For 6 crystals that contain gallium, the minimum direct gaps come from calculations with PBEsol+U in Quantum ESPRESSO. The table collects them. Relaxation of the structures was done earlier, with r2SCAN. The formula alone gives the mean atomic mass. No calculation was needed for it.

| crystal | structure | minimum direct gap (eV) | mean atomic mass (u) |
|---|---|---|---|
| Zn2GaIn3O8 | R-3m | 1.44 | 48 |
| GaCuSiSe4 | I-4 | 1.73 | 68 |
| GaIn3Cd2O8 | R-3m | 0.99 | 55 |
| GaAuSiSe4 | I-4 | 1.09 | 87 |
| LiGaSiSe4 | I-4 | 2.65 | 60 |
| GaAgSiSe4 | I-4 | 1.75 | 75 |

No clear link between the minimum direct gap and the mean atomic mass appears in these results. The series GaCuSiSe4 1.73 eV, GaAgSiSe4 1.75 eV, GaAuSiSe4 1.09 eV replaces one element by the next one down its group. The minimum direct gap neither rises nor falls all the way.